Minimum direct gaps of crystals that contain phosphorus

Calculations with GLLB-SC, carried out in GPAW 26.7.0, yielded the minimum direct gaps of the 10 crystals that contain phosphorus shown in the table. The crystal structures had previously been relaxed with r2SCAN. The mean atomic mass listed in the table is obtained from the formula alone.

```
crystal               mean atomic mass (u)  minimum direct gap (eV)
Al2InP3 (Pmm2)                       43.62                    2.681
Ca2PH3O6 (P-62m)                     17.51                    4.217
Li3P (P6_3/mmc)                      12.95                    3.285
BaMg2AsP (P3m1)                      58.37                    2.987
ZrPN3 (Amm2)                         32.84                    2.125
GaInP2 (P-4m2)                       61.62                    1.772
LiMgP (half-Heusler)                 20.74                    4.157
Ga3Sb2P (Imm2)                       80.61                    0.467
In2AsP (P3m1)                        83.88                    0.593
AlIn2P3 (P3m1)                       58.26                    2.253
```

With 4.217 eV, the minimum direct gap of Ca2PH3O6 is the largest in the table. That of Ga3Sb2P, 0.467 eV, is the smallest. Crystals with a higher mean atomic mass tend to have a smaller minimum direct gap. The tendency is not followed by BaMg2AsP and ZrPN3. Although the mean atomic mass of BaMg2AsP is higher (58.37 u against 32.84 u), its minimum direct gap is larger than that of ZrPN3 (2.987 eV against 2.125 eV).